Computed distance to the site's neighbours and change in volume per atom for a set of point defects in crystals that contain yttrium

We calculated the distance to the site's neighbours and change in volume per atom of 11 point defects in crystals that contain yttrium with PET-OMAD-S as implemented in UPET, and the values are collected in the table.

| crystal | crystal structure | defect | mean distance to neighbours (Å) | change in volume (%) |
|---|---|---|---|---|
| Ba2YCu3O7 | Pmmm | 8.33% In | 2.074 | 2.143 |
| YCuAs2 | P4/nmm | Zn-doped, cell of 32 atoms | 2.872 | -0.037 |
| Y2ScAlN4 | R3m | 8.33% Ti | 2.181 | -1.901 |
| YOs2 | P6_3/mmc | 8.33% Sc | 3.104 | -0.610 |
| YSc2N3 | P-3m1 | Hf-doped, cell of 36 atoms | 2.234 | -1.368 |
| YRh2 | cubic Laves | 25% La | 3.157 | 1.883 |
| Y5Si3 | P6_3/mcm | Hf-doped, cell of 32 atoms | 2.935 | -1.676 |
| YTi2Ga4 | I4/mmm | 25% Si | 2.724 | -2.111 |
| Cs2YAgCl6 | Fm-3m | Cu-doped, cell of 40 atoms | 2.900 | -0.084 |
| YSc2Al2N5 | R3m | 6.67% C | 2.284 | 0.857 |
| Y3Sc2InN6 | P2/m | Sr-doped, cell of 24 atoms | 2.519 | 4.171 |

The largest change in volume per atom in the set belonged to Sr-doped Y3Sc2InN6, at 4.171 %, while YTi2Ga4 with 25% Si had the smallest change in volume per atom, at -2.111 %. Within this table, the distance to the site's neighbours could not be predicted from the change in volume per atom.